## Calculated effective hole mass and minimum direct gap of crystals that contain gallium

The following table gives calculated values of effective hole mass and minimum direct gap for 11 crystals that contain gallium. The calculations were carried out in VASP at the rSCAN level. Unlike the other columns, the mean atomic mass was not calculated but derived from the formula of each crystal.

```
crystal,structure,hole mass (mₑ),minimum direct gap (eV),mean atomic mass (u)
Al2GaInSb4,R3m,0.1,0.4,90.69
AlGa2Sb3,Imm2,0.1,0.8,88.62
LiGaTe2,I-42d,0.4,2.1,82.97
GaAs,wurtzite,0.1,0.9,72.32
AlGa2As3,I-4m2,0.2,1.3,65.20
AlGa2P3,Imm2,0.3,2.3,43.23
Al3Ga3In2N8,Pm,0.7,1.5,39.49
AlGa2N3,Imm2,0.5,3.0,34.74
AlGa2N3,I-4m2,0.5,2.9,34.74
VGaO4,Cmmm,1.7,0.7,30.78
GaB3P4,P-43m,0.2,0.7,28.26
```

- On the whole, the effective hole mass is smaller where the mean atomic mass is higher, even if not every pair of crystals follows this pattern.
- An exception to the trend appears when Al3Ga3In2N8 is compared with GaB3P4. The mean atomic mass of Al3Ga3In2N8, 39.49 u, is higher than that of GaB3P4, 28.26 u, and still its effective hole mass is larger, 0.7 mₑ against 0.2 mₑ.
- A second departure from this tendency appears for LiGaTe2 and AlGa2As3: although LiGaTe2 has the higher mean atomic mass (82.97 u against 65.20 u), its effective hole mass of 0.4 mₑ is larger than the 0.2 mₑ found for AlGa2As3.